VASP was used to calculate the minimum direct gap, density and volume per atom of 8 crystals that contain tin with r2SCAN, and the results were entered in the table.

\begin{tabular}{lrrrr}
\hline
crystal & structure & minimum direct gap (eV) & density (g/cm³) & volume per atom (Å³) \\
\hline
ZnSnO2 & Pm & 0.98 & 5.9 & 15.1 \\
CsSnBrCl2 & P4/mmm & 0.70 & 3.7 & 36.3 \\
SnPb4S5 & Immm & 0.36 & 7.0 & 26.3 \\
GeSn2Te2Se & P3m1 & 0.51 & 6.0 & 29.6 \\
Sr3Hf2SnO9 & P4/mmm & 4.13 & 7.1 & 13.7 \\
SiSnPb2P4 & I-4 & 0.58 & 5.7 & 25.0 \\
SiSn3O8 & C2/m & 2.11 & 6.5 & 10.9 \\
Sc2ZnSnN4 & Pm & 1.28 & 4.9 & 14.0 \\
\hline
\end{tabular}

No crystal in the table exceeded Sr3Hf2SnO9 in minimum direct gap, which came to 4.13 eV, and none fell below SnPb4S5, at 0.36 eV. The table showed a tendency for crystals of larger minimum direct gap to have a smaller volume per atom. An exception was CsSnBrCl2: its minimum direct gap of 0.70 eV was larger than the 0.36 eV of SnPb4S5, yet its volume per atom, 36.3 Å³, was larger than that of SnPb4S5, 26.3 Å³. Taken separately, the 3 crystals that contain oxygen averaged 2.41 eV in minimum direct gap, while the others averaged 0.69 eV.